# Computed maximum gap near the Fermi level, change in volume per atom and distance to the site's neighbours across cadmium-doped crystals

This table brings together the maximum gap near the Fermi level, change in volume per atom and distance to the site's neighbours of 11 cadmium-doped crystals. The numbers come from calculations with PBE in VASP 6.6.1.

| crystal | crystal structure | defect | max. gap near the Fermi level (eV) | change in volume (%) | mean distance to neighbours (Å) |
|---|---|---|---|---|---|
| YAlO3 | R-3c | Cd-doped, cell of 40 atoms | 4.477 | 5.13 | 2.1781 |
| MgZnO2 | P3m1 | Cd-doped, cell of 32 atoms | 1.384 | 2.18 | 2.1881 |
| Mg2Zn3O5 | R3m | Cd-doped, cell of 30 atoms | 1.042 | 2.24 | 2.1988 |
| Al2InN3 | Cmc2_1 | Cd-doped, cell of 36 atoms | 1.927 | 0.37 | 2.2829 |
| NaLiN2O6 | R-3 | Cd-doped, cell of 40 atoms | 2.516 | 4.21 | 2.3483 |
| LiNbO3 | R3c | Cd-doped, cell of 40 atoms | 2.988 | 2.80 | 2.3545 |
| KZrCuS3 | Cmcm | Cd-doped, cell of 36 atoms | 0.806 | 2.01 | 2.4793 |
| AlGaCu2S4 | I-4 | Cd-doped, cell of 32 atoms | 1.076 | 1.99 | 2.5066 |
| Al2InP3 | Cmc2_1 | Cd-doped, cell of 36 atoms | 1.810 | -0.09 | 2.5795 |
| ZnTe | zinc blende | Cd-doped, cell of 32 atoms | 1.027 | 1.34 | 2.8286 |
| InBr | Cmcm | Cd-doped, cell of 24 atoms | 0.451 | -3.19 | 3.1695 |

Cd-doped InBr stands out with the largest distance to the site's neighbours in the table (3.1695 Å), and Cd-doped YAlO3 has the smallest distance to the site's neighbours (2.1781 Å). Sorting the table by change in volume per atom shows that the distance to the site's neighbours mostly goes the other way, so a larger change in volume per atom tends to go with a smaller distance to the site's neighbours. Not every crystal fits, though. Cd-doped NaLiN2O6 has a change in volume per atom of 4.21 % against 2.18 % for Cd-doped MgZnO2, but its distance to the site's neighbours, at 2.3483 Å, is larger than the 2.1881 Å of Cd-doped MgZnO2. Cd-doped KZrCuS3 and Cd-doped Al2InN3 break the pattern as well: Cd-doped KZrCuS3 has the larger change in volume per atom (2.01 % against 0.37 %), yet its distance to the site's neighbours is larger than that of Cd-doped Al2InN3 (2.4793 Å against 2.2829 Å). The mean distance to the site's neighbours is 2.2536 Å among the 5 crystals that contain oxygen and 2.6411 Å among the rest.